For 6 crystals that contain chlorine, the density of states near the Fermi level, maximum atomic spin moment and mean nearest-neighbour distance were calculated with AM05 in SIESTA and are given in the table.

```
crystal     structure  DOS within 0.2 eV of the Fermi level (states/eV per atom)  max. spin moment of an atom (μB)  mean nearest-neighbour distance (Å)
K2FeCuCl6      P4/mmm                                                      0.539                             3.578                                 2.58
Co2NCl           P3m1                                                      1.091                             1.533                                 1.90
V2Sb2P3Cl3       Pmm2                                                      0.695                             1.857                                 2.39
Cu2NCl           P3m1                                                      0.889                             0.280                                 1.99
FeCl2          rutile                                                      1.163                             3.563                                 2.41
Mn2NCl           P3m1                                                      0.801                             2.944                                 1.95
```

Of all entries, K2FeCuCl6 has the largest maximum atomic spin moment (3.578 μB) and Cu2NCl the smallest maximum atomic spin moment (0.280 μB). In general, the mean nearest-neighbour distance is larger where the maximum atomic spin moment is larger. Compared with Cu2NCl, Co2NCl goes against the tendency. Its maximum atomic spin moment is larger (1.533 μB against 0.280 μB), but its mean nearest-neighbour distance is smaller (1.90 Å against 1.99 Å).